Films that contain titanium: calculated density of states near the Fermi level and work function

We calculate the density of states near the Fermi level and work function of 15 films that contain titanium with LDA, using VASP 6.6.1, and collect the results in the table below. Before these calculations, another method, PBE, relaxed the structures.

| crystal | crystal structure | film | DOS within 0.2 eV of the Fermi level (states/eV per atom) | work function (eV) |
|---|---|---|---|---|
| Ti2O3(0001) | R-3c | 7.0 Å | 1.244 | 3.36 |
| ZrTiN2(11-20) | P-6m2 | 4.6 Å | 0.682 | 3.71 |
| TiMoC(11-20) | P3m1 | 4.5 Å | 0.882 | 3.83 |
| TiMo(100) | Cmmm | 6.3 Å | 1.544 | 3.91 |
| TiSi2(001) | Fddd | 8.6 Å | 0.780 | 3.94 |
| ZrTiSi2(010) | Pmc2_1 | 5.2 Å | 1.233 | 4.15 |
| HfTiSi4(110) | F222 | 8.5 Å | 0.631 | 4.34 |
| Ti2Nb5(110) | C2/m | 13.5 Å | 1.560 | 4.37 |
| Ti2Al3Ir(010) | – | 12 Å, Ir at the surface | 0.796 | 4.43 |
| TiSiN2(11-20) | R-3m | 8.3 Å | 0.404 | 4.46 |
| TiAl4Cu(100) | P4/nmm | 6.1 Å | 0.839 | 4.48 |
| TiH2(101) | I4/mmm | 7.6 Å | 0.602 | 4.49 |
| TiMoN2(10-10) | P-3m1 | 9.9 Å | 0.447 | 4.54 |
| TiNbO4(100) | Cmmm | 13.4 Å | 0.500 | 5.20 |
| TiVO4(010) | Cmmm | 13.2 Å | 0.424 | 5.70 |

Of all entries, Ti2Nb5(110) shows the highest density of states near the Fermi level (1.560 states/eV per atom) and TiSiN2(11-20) the lowest (0.404 states/eV per atom). In general, a larger work function goes with a lower density of states near the Fermi level in this table. Ti2Nb5(110) does not fit this tendency: its work function is larger than that of ZrTiN2(11-20) (4.37 eV against 3.71 eV), yet its density of states near the Fermi level is higher, 1.560 states/eV per atom against 0.682 states/eV per atom. Averaged over the 3 crystals that contain nitrogen, the density of states near the Fermi level comes to 0.511 states/eV per atom. The other crystals give a mean of 0.920 states/eV per atom. A similar work function does not guarantee a similar density of states near the Fermi level: TiMo(100) and TiSi2(001) have 3.91 eV and 3.94 eV, but 1.544 states/eV per atom and 0.780 states/eV per atom.